## Surface energy and mean nearest-neighbour distance of films with (010) faces that contain ruthenium

The table lists surface energy and mean nearest-neighbour distance for 13 films with (010) faces that contain ruthenium. All values were calculated at the SevenNet-l3i5 level with SevenNet.

```json
[
  {"crystal": "PtRu2(010)", "crystal structure": "Immm", "film": "5.7 Å", "surface energy (J/m²)": 2.5, "mean nearest-neighbour distance (Å)": 2.67},
  {"crystal": "Co5NiRu(010)", "crystal structure": "Cm", "film": "3.8 Å", "surface energy (J/m²)": 2.4, "mean nearest-neighbour distance (Å)": 2.27},
  {"crystal": "AlRu3(010)", "crystal structure": "Immm", "film": "8.6 Å", "surface energy (J/m²)": 2.4, "mean nearest-neighbour distance (Å)": 2.59},
  {"crystal": "RhRu3(010)", "crystal structure": "Pmmn", "film": "8.6 Å", "surface energy (J/m²)": 2.3, "mean nearest-neighbour distance (Å)": 2.61},
  {"crystal": "NiPtRu2(010)", "crystal structure": "C2/m", "film": "4.0 Å", "surface energy (J/m²)": 2.1, "mean nearest-neighbour distance (Å)": 2.47},
  {"crystal": "NiRuSiGe(010)", "crystal structure": "Pmn2_1", "film": "11.0 Å", "surface energy (J/m²)": 1.7, "mean nearest-neighbour distance (Å)": 2.37},
  {"crystal": "Al6CoNi3Ru2(010)", "crystal structure": "Cmmm", "film": "6.2 Å", "surface energy (J/m²)": 1.7, "mean nearest-neighbour distance (Å)": 2.48},
  {"crystal": "NiRuGe2(010)", "crystal structure": "Pmn2_1", "film": "11.3 Å", "surface energy (J/m²)": 1.6, "mean nearest-neighbour distance (Å)": 2.41},
  {"crystal": "Ru2AsP(010)", "crystal structure": "Pmc2_1", "film": "19.4 Å", "surface energy (J/m²)": 1.6, "mean nearest-neighbour distance (Å)": 2.30},
  {"crystal": "Ir3RuO8(010)", "crystal structure": "Cmmm", "film": "9.5 Å", "surface energy (J/m²)": 1.4, "mean nearest-neighbour distance (Å)": 1.96},
  {"crystal": "RuGeO4(010)", "crystal structure": "Cmmm", "film": "12.7 Å", "surface energy (J/m²)": 1.2, "mean nearest-neighbour distance (Å)": 1.91},
  {"crystal": "NbRuO4(010)", "crystal structure": "Cmmm", "film": "9.9 Å", "surface energy (J/m²)": 0.8, "mean nearest-neighbour distance (Å)": 2.00},
  {"crystal": "RuWO4(010)", "crystal structure": "Cmmm", "film": "10.3 Å", "surface energy (J/m²)": 0.8, "mean nearest-neighbour distance (Å)": 1.98}
]
```

Averaged over the 4 crystals that contain oxygen, the surface energy is 1.1 J/m². For the rest it is 2.0 J/m². Crystals with a higher surface energy mostly have a larger mean nearest-neighbour distance as well. The tendency does not hold for Co5NiRu(010) compared with Al6CoNi3Ru2(010). Co5NiRu(010) has the higher surface energy, 2.4 J/m² against 1.7 J/m². Its mean nearest-neighbour distance of 2.27 Å is still smaller than the 2.48 Å of Al6CoNi3Ru2(010).